For 15 crystals of space group P2/m that contain oxygen, band gap and volume per atom were calculated with r2SCAN in VASP 6.6.1. The table sums up what came out. Mean atomic mass is listed for reference only. It comes from the formula, not from the calculations.

```
crystal     band gap (eV)  volume per atom (Å³)  mean atomic mass (u)
Bi4S3O3             0.787                  20.8                 98.01
Hf3WO8              0.000                  12.2                 70.61
BaSrHfSnO6          4.229                  13.9                 61.81
GaInCd4O6           0.000                  13.1                 60.85
ZnCd5O6             0.000                  12.6                 60.29
GaInAg2O4           0.765                  13.4                 58.03
Y4AsClO4            1.252                  17.2                 53.00
GaInCu2O4           0.879                  12.3                 46.95
HfTiRu2O8           0.000                  11.1                 46.37
HfGe3O8             2.252                  10.1                 43.70
Ge3SnO8             2.007                  10.0                 38.72
Co2NiCuO4           0.000                   9.6                 38.01
Mg4HfSnO8           4.342                  11.1                 37.32
Mg4ZrSnO8           4.280                  11.3                 31.08
Mg4TiSnO8           3.245                  10.6                 27.98
```

- The volume per atom is largest for Bi4S3O3, at 20.8 Å³, and smallest for Co2NiCuO4, at 9.6 Å³.
- In most cases a larger volume per atom goes along with a higher mean atomic mass.
- Compare Y4AsClO4 with Hf3WO8: Y4AsClO4 has the larger volume per atom, 17.2 Å³ against 12.2 Å³, and still its mean atomic mass is lower, 53.00 u against 70.61 u.
- Another exception is Mg4ZrSnO8 compared with HfGe3O8. Mg4ZrSnO8 has the larger volume per atom (11.3 Å³ against 10.1 Å³), yet its mean atomic mass of 31.08 u is lower than the 43.70 u of HfGe3O8.

Keep in mind that these calculations cannot show whether all of these crystals can be made. Some of them exist only on paper.